## Values of maximum zone-centre phonon frequency without LO shift and Young's modulus across crystals that contain hafnium

We report the calculated maximum zone-centre phonon frequency without LO shift and Young's modulus of 11 crystals that contain hafnium. All values come from PBEsol runs in the unnamed code.

| crystal | structure | max. phonon at Γ, no LO shift (cm⁻¹) | Young's modulus (GPa) |
|---|---|---|---|
| HfWSi | I4mm | 320.8 | 211 |
| HfSnS4 | I-4 | 374.6 | 17 |
| Zr2HfN3 | Immm | 517.4 | 407 |
| Sc3HfN4 | Pm-3m | 538.1 | 438 |
| HfNbCN | P4/mmm | 599.2 | 473 |
| HfTi3CN3 | P4mm | 638.7 | 464 |
| Hf3C2N | P-3m1 | 657.8 | 478 |
| HfTaMoC3 | Imm2 | 665.8 | 507 |
| HfV2C3 | P-3m1 | 678.6 | 507 |
| HfSiSn2O8 | Cmmm | 795.5 | 282 |
| HfV3C4 | Pm-3m | 807.7 | 496 |

The highest maximum zone-centre phonon frequency without LO shift belongs to HfV3C4 (807.7 cm⁻¹), the lowest to HfWSi (320.8 cm⁻¹). A higher Young's modulus mostly goes with a higher maximum zone-centre phonon frequency without LO shift. The trend does not hold for HfNbCN and HfSiSn2O8. Although the Young's modulus of HfNbCN is higher (473 GPa versus 282 GPa), its maximum zone-centre phonon frequency without LO shift, 599.2 cm⁻¹, is lower than that of HfSiSn2O8, 795.5 cm⁻¹.